## Crystals of space group P4/mmm: elastic constant C33, elastic constant C44 and bulk modulus

The table below lists the elastic constant C33, elastic constant C44 and bulk modulus of 6 crystals of space group P4/mmm, calculated with PBE in the unnamed plane-wave code.

```
crystal	C33 (GPa)	C44 (GPa)	bulk modulus (GPa)
CaAg2IN	86.8	24	60.5
Na2TiMoO6	324.9	69	169.3
TiAg2MoO6	291.3	56	177.6
AlInPt5	217.6	64	179.9
Cd2SeS	110.2	29	65.8
ScTaCo2	226.6	62	144.4
```

In most cases, the crystals with the higher elastic constant C44 also showed the higher elastic constant C33. The trend did not hold for AlInPt5 and TiAg2MoO6: AlInPt5 had the higher elastic constant C44 (64 GPa, against 56 GPa for TiAg2MoO6), but its elastic constant C33, 217.6 GPa, was lower than that of TiAg2MoO6, 291.3 GPa. The elastic constant C44 was highest for Na2TiMoO6 (69 GPa) and lowest for CaAg2IN (24 GPa).